Computed defect formation energy and density of states near the Fermi level for point defects in crystals that contain hafnium

This table covers 16 point defects in crystals that contain hafnium. The defect formation energy and density of states near the Fermi level shown for each were computed with PBE+D3(BJ), and the runs were done in the unnamed code.

| crystal | crystal structure | defect | defect formation energy (eV) | DOS within 0.4 eV of the Fermi level (states/eV per atom) |
|---|---|---|---|---|
| Hf2TeSe2S | Pm | Hf vacancy (next to 2 S, 3 Se and 1 Te), cell of 23 atoms | 5.93 | 0.30 |
| Hf3Sn3Te4Se2S6 | P3 | Hf vacancy, cell of 35 atoms | 4.95 | 0.19 |
| ZrHf2Te3Se3 | P3m1 | Hf vacancy (site 2 of 2), cell of 35 atoms | 4.68 | 0.29 |
| HfTe2 | CdI2 type | Hf vacancy, cell of 26 atoms | 4.14 | 0.39 |
| HfNb2SnS8 | P3m1 | S vacancy (site 2 of 8), cell of 47 atoms | 4.01 | 0.42 |
| Hf2Te2SeS | Cm | Se vacancy (site 1 of 2), cell of 23 atoms | 3.98 | 0.36 |
| HfTaTeSe3 | Pm | Hf vacancy (next to 3 Se and 3 Te), cell of 23 atoms | 3.75 | 0.39 |
| Hf4TiSe8S2 | P3m1 | Se vacancy (site 3 of 8), cell of 44 atoms | 3.58 | 0.26 |
| HfTiTe4 | P-3m1 | Ti-on-Te antisite (next to 3 Hf), cell of 24 atoms | 3.26 | 0.62 |
| HfTeS | P3m1 | Te vacancy (site 1 of 4), cell of 35 atoms | 2.88 | 0.31 |
| ZrHf2Nb2S10 | Cm | S vacancy (site 4 of 10), cell of 29 atoms | 2.79 | 0.27 |
| HfNbS4 | P-3m1 | S vacancy (next to 3 Nb), cell of 23 atoms | 2.70 | 0.32 |
| HfNbSnS6 | P3m1 | S vacancy (site 1 of 6), cell of 35 atoms | 1.83 | 0.27 |
| HfSnSe2S2 | P2/m | Se vacancy, +0.5% biaxial strain in the (100) plane, cell of 23 atoms | 1.19 | 0.13 |
| HfTaSeS3 | P3m1 | H interstitial, cell of 25 atoms | 0.33 | 0.32 |
| ZrHfTe2Se2 | P3m1 | Zr-on-Hf antisite, cell of 24 atoms | -0.14 | 0.25 |

In this table, the Hf vacancy in Hf2TeSe2S has the highest defect formation energy, at 5.93 eV, and the Zr-on-Hf antisite in ZrHfTe2Se2 the lowest, at -0.14 eV. Sorting the crystals by defect formation energy does not put them in any recognizable order of density of states near the Fermi level.

For the defect energies, the defects are neutral and atoms are exchanged with the pure elements.